## A table of films with (100) faces: surface energy and mean nearest-neighbour distance

Using PET-OMat-S in UPET 0.3.1, we calculated the surface energy and mean nearest-neighbour distance of 14 films with (100) faces, and the results are collected in the table below.

| crystal | crystal structure | film | surface energy (J/m²) | mean nearest-neighbour distance (Å) |
|---|---|---|---|---|
| SiC(100) | Ama2 | 5.7 Å | −0.239 | 1.701 |
| Cu2IN(100) | C2 | 9.3 Å | 0.241 | 1.998 |
| Ti2Mo2CN(100) | I-4m2 | 4.2 Å | 1.806 | 2.021 |
| ZrTiN(100) | Pmn2_1 | 6.4 Å | 2.073 | 2.042 |
| HfTiN2(100) | C2/m | 9.3 Å | 2.391 | 2.084 |
| YSc4N5(100) | C2/m | 9.4 Å | 2.661 | 2.111 |
| Hf2SiC(100) | Pmn2_1 | 6.4 Å | 2.118 | 2.224 |
| CrP(100) | Pnma | 10.7 Å | 2.488 | 2.323 |
| Pt2SiGe(100) | Pmn2_1 | 7.3 Å | 1.181 | 2.420 |
| NiPd(100) | Pmmn | 5.4 Å | 1.815 | 2.473 |
| ZrCuSi2(100) | P4/nmm | 5.5 Å | 1.825 | 2.485 |
| NbAl2Ni(100) | I-4m2 | 7.5 Å | 1.722 | 2.521 |
| ScNbSi2(100) | Pmn2_1 | 5.5 Å | 1.638 | 2.528 |
| NiCu2Ag(100) | I-4m2 | 7.4 Å | 1.430 | 2.546 |

There is no obvious pattern linking the mean nearest-neighbour distance to the surface energy in this set. No crystal in the table has a mean nearest-neighbour distance above that of NiCu2Ag(100), which comes to 2.546 Å, and none falls below that of SiC(100), at 1.701 Å.